We calculated the density of states near the Fermi level and defect formation energy of 9 point defects in crystals that contain hafnium with LDA, using GPAW 26.7.0. The results are shown in the table below.

```
crystal     crystal structure                                             defect  DOS within 0.4 eV of the Fermi level (states/eV per atom)  defect formation energy (eV)
Hf2Al3Au                 R-3m                Al-on-Hf antisite, cell of 24 atoms                                                      0.538                          1.52
HfTi3Si8                 C222         Ti vacancy (site 1 of 2), cell of 23 atoms                                                      0.439                          4.12
HfTiSi2                Pmc2_1         Ti vacancy (site 1 of 2), cell of 31 atoms                                                      0.421                          3.50
HfNbCN                    R3m                Nb-on-Hf antisite, cell of 28 atoms                                                      0.315                          1.11
Hf3TiC4                  R-3m         Hf vacancy (site 1 of 2), cell of 31 atoms                                                      0.288                          9.97
HfTaC2                   R-3m                Ta-on-Hf antisite, cell of 28 atoms                                                      0.271                          0.82
ZrHf2TiSi8                 Pm  Zr-on-Hf antisite (site 2 of 2), cell of 24 atoms                                                      0.252                         -0.27
HfC                 rock salt                        C vacancy, cell of 31 atoms                                                      0.189                         -0.64
HfTiC2                   R-3m                Ti-on-Hf antisite, cell of 28 atoms                                                      0.161                          0.27
```

As a rule, crystals with a higher density of states near the Fermi level also have a higher defect formation energy, though the rule does not hold in every case. One exception is given by the Al-on-Hf antisite in Hf2Al3Au and the Hf vacancy in Hf3TiC4, with values of density of states near the Fermi level of 0.538 states/eV per atom and 0.288 states/eV per atom and values of defect formation energy of 1.52 eV and 9.97 eV. Here the crystal with the higher density of states near the Fermi level, the Al-on-Hf antisite in Hf2Al3Au, has the lower defect formation energy. It helps to compare groups. Among the 5 crystals that contain carbon, the density of states near the Fermi level averages 0.245 states/eV per atom, whereas the remaining crystals average 0.412 states/eV per atom.

Each defect is neutral, and its energy is counted for atoms exchanged with the pure elements.